Here are mean nearest-neighbour distance, density and Drude plasma energy for 10 crystals of four elements. Every value was calculated with r2SCAN, using VASP.

| crystal | mean nearest-neighbour distance (Å) | density (g/cm³) | Drude plasma energy (eV) |
|---|---|---|---|
| HfTiPC (P3m1) | 2.3177 | 8.01 | 3.48 |
| HfTiAsC (P3m1) | 2.3397 | 8.83 | 3.55 |
| TiNbSiGe (Cmm2) | 2.5717 | 6.34 | 4.77 |
| WMoSiGe (Pmm2) | 2.5290 | 10.28 | 3.48 |
| ZrHfTiN3 (P3m1) | 2.2151 | 8.98 | 6.90 |
| ZrHf2CN2 (P3m1) | 2.2529 | 11.22 | 6.54 |
| HfTiSnN3 (I4mm) | 2.2037 | 9.16 | 5.91 |
| HfTiNbN3 (I4mm) | 2.1416 | 9.31 | 7.12 |
| AlWAsC (P3m1) | 2.1268 | 7.71 | 6.35 |
| VIrRuGe (P4mm) | 2.5914 | 12.58 | 5.87 |

Crystals with a larger mean nearest-neighbour distance mostly have a lower Drude plasma energy, though not in every case. Not every crystal follows the trend. For VIrRuGe the mean nearest-neighbour distance is 2.5914 Å, larger than the 2.3177 Å of HfTiPC, and still its Drude plasma energy (5.87 eV) is higher than that of HfTiPC (3.48 eV). If you take the 4 crystals that contain nitrogen, their Drude plasma energy averages 6.62 eV, while the rest come to 4.58 eV.